**Calculated mean nearest-neighbour distance and static permittivity of crystals of space group R3**

The 8 crystals of space group R3 in the table were treated with PBE in VASP 6.6.1, and their mean nearest-neighbour distance and static permittivity are given as calculated.

| crystal | mean nearest-neighbour distance (Å) | static relative permittivity |
|---|---|---|
| MgTi2GeO6 | 1.944 | 115 |
| Li2ZrTeO6 | 1.972 | 23 |
| ScGa2InO6 | 2.027 | 17 |
| Li2GeTeO6 | 1.928 | 16 |
| AlGa2InO6 | 1.953 | 15 |
| Li2BiSbO6 | 2.049 | 13 |
| Na2BiSbO6 | 2.109 | 9 |
| K2BiSbO6 | 2.171 | 9 |

Although the mean nearest-neighbour distance is almost equal for the two crystals (1.944 Å for MgTi2GeO6, 1.953 Å for AlGa2InO6), they differ clearly in static permittivity (115 against 15). The static permittivity broadly decreases as the mean nearest-neighbour distance increases across the table. One departure from this trend concerns Li2ZrTeO6 and Li2GeTeO6. Although the mean nearest-neighbour distance of Li2ZrTeO6 is larger (1.972 Å versus 1.928 Å), its static permittivity is higher (23 versus 16).

Not all of these crystals need be realizable, since calculations of this kind do not address synthesis, and some exist only on paper.